## Calculated mean nearest-neighbour distance, longitudinal speed of sound and Poisson's ratio of crystals that contain niobium

Each row is one of 15 crystals that contain niobium. The columns give the mean nearest-neighbour distance, longitudinal speed of sound and Poisson's ratio. These were calculated in UPET 0.3.1 with PET-MAD-S 1.6.

```
crystal    structure  mean nearest-neighbour distance (Å)  longitudinal speed of sound (km/s)  Poisson's ratio
TaNb          P4/nmm                                2.867                               3.459             0.41
Ta2Nb3P5        R-3m                                2.488                               5.333             0.34
K6TaNbSe8         R3                                2.747                               2.688             0.33
NbGaN2          P3m1                                1.973                               7.108             0.33
TaNb2AlW4     P4/mmm                                2.775                               4.774             0.32
NbVC           I-4m2                                2.036                               6.636             0.30
TaNbBi2         Imm2                                2.866                               4.078             0.28
Nb2AsP            P1                                2.552                               6.301             0.26
NbMo2N3     P6_3/mmc                                2.188                               7.845             0.25
NbAl6W        P4/mmm                                2.693                               6.492             0.23
Nb3Al3C5    P6_3/mmc                                2.085                               8.330             0.23
TiNb2C3        P-3m1                                2.212                               8.186             0.22
Ti3NbSi4          Pm                                2.474                               7.657             0.22
Ti2Nb2C3N     I4/mmm                                2.184                               8.745             0.22
Zr2TiNbN4      P-6m2                                2.210                               8.185             0.20
```

Crystals with a higher longitudinal speed of sound mostly have a smaller mean nearest-neighbour distance. TiNb2C3 is an exception. Its longitudinal speed of sound is higher than that of NbVC (8.186 km/s against 6.636 km/s). But its mean nearest-neighbour distance is larger: 2.212 Å against 2.036 Å. The largest value of the mean nearest-neighbour distance is 2.867 Å, for TaNb. The smallest is 1.973 Å, for NbGaN2. Not every crystal in this list may be possible to make. The calculations do not decide this. Some exist only on paper.